## Table: distance to the site's neighbours, change in volume per atom and substitution energy for point defects in crystals that contain antimony

I calculated the distance to the site's neighbours, change in volume per atom and substitution energy of 9 point defects in crystals that contain antimony with PBE in VASP. The results are in the table.

```
crystal      crystal structure                      defect  mean distance to neighbours (Å)  change in volume (%)  substitution energy (eV)
Sb2AsPO10                   C2  Mo-doped, cell of 28 atoms                             1.97                 1.047                    -1.904
In2SbAs                   P4mm  Se-doped, cell of 32 atoms                             2.42                 1.821                    -0.306
MnCoSb            half-Heusler  Cu-doped, cell of 24 atoms                             2.59                 1.494                     0.391
AlIn5Sb6                    Cm  Cd-doped, cell of 24 atoms                             2.83                -0.578                     0.437
AlGa2In2Sb5                 Cm  Sn-doped, cell of 30 atoms                             2.90                 0.912                     0.641
MnPtSb            half-Heusler  Pb-doped, cell of 24 atoms                             2.78                 0.612                     0.885
ScNiSb            half-Heusler  Pb-doped, cell of 24 atoms                             2.71                 0.956                     1.505
BaPtSb                   P-6m2  Fe-doped, cell of 24 atoms                             2.58                 0.127                     1.799
GaInSb2                  P-4m2  Ru-doped, cell of 32 atoms                             2.57                -0.739                     1.818
```

- The change in volume per atom and the substitution energy mostly run opposite: where the change in volume per atom is larger, the substitution energy tends to be lower.
- Not every pair follows the tendency. Pb-doped ScNiSb has a larger change in volume per atom than Cd-doped AlIn5Sb6 (0.956 % against -0.578 %), yet its substitution energy of 1.505 eV is higher than the 0.437 eV of Cd-doped AlIn5Sb6.
- The substitution energy is highest for Ru-doped GaInSb2 (1.818 eV) and lowest for Mo-doped Sb2AsPO10 (-1.904 eV).